What follows is a table of defect formation energy, maximum shift of a host atom and outward shift of the neighbours for 11 point defects in crystals that contain arsenic, computed with PBEsol in VASP.

```
crystal,crystal structure,defect,defect formation energy (eV),max. shift of a host atom (Å),mean outward shift of neighbours (Å)
Ga2In3As5,R3m,"In vacancy (site 2 of 3), cell of 29 atoms",2.8,0.468,-0.43
Al4SbAs2P,Pmm2,"P vacancy, cell of 31 atoms",3.9,0.431,-0.22
In2AsP,Pmm2,"As-on-In antisite (site 4 of 6), cell of 24 atoms",1.8,0.063,-0.05
Li4Zn4As3P,P-43m,"Li-on-Zn antisite, cell of 24 atoms",-0.1,0.048,0.02
AlGa2As2P,I-4m2,"P-on-Ga antisite, cell of 30 atoms",2.4,0.143,0.04
Cu6AsP,P4/mmm,"As-on-Cu antisite (next to 4 As and 8 Cu), cell of 32 atoms",1.3,0.109,0.06
AlGaIn2As4,Pmm2,"Al-on-As antisite (next to 2 Al and 2 Ga), cell of 32 atoms",2.8,0.139,0.06
Ti4As3,I-43d,"As vacancy, cell of 27 atoms",3.0,0.127,0.06
GaIn3As2P2,Pm,"In-on-Ga antisite, cell of 32 atoms",0.1,0.149,0.14
Al2GaAs2P,P3m1,"Al-on-P antisite, cell of 24 atoms",3.5,0.164,0.16
Al3InAs3N,Cm,"Al vacancy (site 1 of 2), cell of 31 atoms",3.7,0.425,0.32
```

I could not find any clear connection between the outward shift of the neighbours and the defect formation energy in these crystals. Of the crystals in the table, the Al vacancy in Al3InAs3N has the largest outward shift of the neighbours (0.32 Å) and the In vacancy in Ga2In3As5 the smallest outward shift of the neighbours (−0.43 Å).